# Mean nearest-neighbour distance and minimum direct gap computed for films with (100) faces that contain nitrogen

Calculated quantities: mean nearest-neighbour distance and minimum direct gap. Set: 15 films with (100) faces that contain nitrogen. Method: PBE. Program: VASP.

```
crystal         crystal structure                   film  mean nearest-neighbour distance (Å)  minimum direct gap (eV)
Al2BN3(100)                Cmc2_1                 13.4 Å                                1.695                    2.871
ZnSiN2(100)                Pna2_1                  5.3 Å                                1.729                    2.368
YAlGaN3(100)                 P2_1                 15.3 Å                                1.951                    1.972
Al3PN2(100)                  Imm2                  8.4 Å                                1.944                    1.833
Y2Si3N4O3(100)            P-42_1m                 11.5 Å                                1.761                    1.654
Mg3PN(100)                   Pnma                  5.9 Å                                2.131                    1.373
Ga4AsP2N(100)                   –  8 Å, N at the surface                                2.149                    1.323
ZnGeN2(100)                Pna2_1                 11.0 Å                                1.868                    1.025
Al3As2N(100)                I-4m2                  3.8 Å                                2.135                    0.978
GaIn2N3(100)                I-4m2                  3.4 Å                                1.966                    0.893
Sc5AlN6(100)                 C2/m                  9.4 Å                                2.075                    0.734
Al2GaInN4(100)                I-4                  4.6 Å                                1.837                    0.543
GaIn2As2N(100)              I-4m2                  4.0 Å                                2.277                    0.251
Sc5GaN6(100)                 C2/m                 13.5 Å                                2.189                    0.242
Ga3As2N(100)                I-4m2                  3.8 Å                                2.169                    0.237
```

Mean nearest-neighbour distance ranges from 1.695 Å for Al2BN3(100) to 2.277 Å for GaIn2As2N(100). Minimum direct gap and mean nearest-neighbour distance tend to move in opposite directions in this table. The tendency does not hold for Mg3PN(100) compared with Al2GaInN4(100). Although the minimum direct gap of Mg3PN(100) is larger (1.373 eV against 0.543 eV), its mean nearest-neighbour distance, 2.131 Å, is larger than the 1.837 Å of Al2GaInN4(100).